**Electronic permittivity, lattice parameter a and static permittivity computed for crystals of space group P2_1 that contain nitrogen**

The following table gives calculated electronic permittivity, lattice parameter a and static permittivity for 6 crystals of space group P2_1 that contain nitrogen. The calculations used PBE and were carried out with VASP.

```
crystal,electronic relative permittivity,a (Å),static relative permittivity
Al2GaAsN2,7.991,5.93,14.0
Zn2SiGeN4,5.347,5.40,10.1
TiSiN2O,4.806,5.62,9.2
ZrSiN2O,4.244,5.94,8.6
HfSiN2O,3.968,5.89,7.4
SiGeN2O,3.705,5.41,6.9
```

Of the crystals listed, ZrSiN2O has the largest lattice parameter a (5.94 Å) and Zn2SiGeN4 the smallest (5.40 Å). The values of the static permittivity and of the lattice parameter a appear unrelated across these crystals.